## Table of substitution energy, maximum atomic spin moment and gap between filled and empty levels for point defects in crystals that contain scandium

Listed below are 6 point defects in crystals that contain scandium with their substitution energy, maximum atomic spin moment and gap between filled and empty levels, as calculated with r2SCAN in the unnamed code.

| crystal | crystal structure | defect | substitution energy (eV) | max. spin moment of an atom (μB) | gap between filled and empty levels (eV) |
|---|---|---|---|---|---|
| YScSi2O7 | C2 | Ga-doped, cell of 33 atoms | 5.885 | 0.6 | 0.49 |
| Sc2Ge2O7 | C2/m | In-doped, cell of 33 atoms | 3.628 | 0.6 | 1.17 |
| Y2ScAlN4 | R-3m | C-doped, cell of 32 atoms | 3.587 | 0.4 | 0.33 |
| Sc2O3 | C2/m | Cd-doped, cell of 45 atoms | 8.447 | 0.2 | 0.00 |
| Sc2GaInO6 | R3 | Cd-doped, cell of 40 atoms | 4.091 | 0.1 | 0.00 |
| Sc3InN4 | Pmm2 | Mn-doped, +2% biaxial strain in the (001) plane, cell of 32 atoms | 3.641 | 3.4 | 0.83 |

The table showed a tendency for crystals of larger maximum atomic spin moment to have a larger gap between filled and empty levels. The tendency did not hold for Mn-doped Sc3InN4 and In-doped Sc2Ge2O7. With a larger maximum atomic spin moment (3.4 μB against 0.6 μB), Mn-doped Sc3InN4 nevertheless had the smaller gap between filled and empty levels of the two (0.83 eV against 1.17 eV).

Each defect was neutral, and its energy was referred to atoms exchanged with the pure elements.